The table lists the elastic constant C13, Poisson's ratio and Debye temperature of 8 crystals of two elements. All values were calculated with r2SCAN in the unnamed plane-wave code.

| crystal | structure | C13 (GPa) | Poisson's ratio | elastic Debye temperature (K) |
|---|---|---|---|---|
| ZrN | rock salt | 114.91 | 0.25 | 677 |
| Ti3Ru2 | I4/mmm | 111.96 | 0.28 | 492 |
| SiC4 | R-3m | 80.74 | 0.14 | 1534 |
| In2Pt | I4/mcm | 67.57 | 0.34 | 219 |
| TiAl3 | I4/mmm | 49.96 | 0.17 | 698 |
| WO3 | P6/mmm | 35.64 | 0.24 | 585 |
| SrSi2 | CdI2 type | 30.67 | 0.23 | 390 |
| Ba3P | P6_3/mcm | 3.23 | 0.30 | 104 |

A higher Poisson's ratio usually goes with a lower Debye temperature here. This is a tendency, not a strict rule. ZrN has a higher Poisson's ratio than SrSi2, at 0.25 against 0.23. Yet its Debye temperature is higher, at 677 K against 390 K. The Poisson's ratio is highest for In2Pt, with 0.34. It is lowest for SiC4, with 0.14.